# Computed formation energy, linear thermal expansion coefficient at 300 K and lattice parameter c for a set of crystals of space group R-3m that contain boron

The table below lists the formation energy, linear thermal expansion coefficient at 300 K and lattice parameter c of 8 crystals of space group R-3m that contain boron. All values were calculated with PBEsol in VASP 6.6.1.

| crystal | formation energy (eV/atom) | linear thermal expansion at 300 K (×10⁻⁶/K) | c (Å) |
|---|---|---|---|
| LuHf2B6 | -0.9877 | 5.0 | 10.5129 |
| ScZr2B6 | -1.0268 | 4.9 | 10.5010 |
| Zr2VB6 | -0.8995 | 5.3 | 10.1618 |
| Hf2TiB6 | -1.0810 | 4.7 | 10.1328 |
| ZrTi2B6 | -1.0671 | 4.7 | 9.9463 |
| TiAl2B6 | -0.3567 | 8.1 | 9.8434 |
| TiNb2B6 | -0.9225 | 5.0 | 9.7324 |
| Ti2NbB6 | -1.0305 | 4.7 | 9.6656 |

In most cases, a larger linear thermal expansion coefficient at 300 K goes together with a higher formation energy.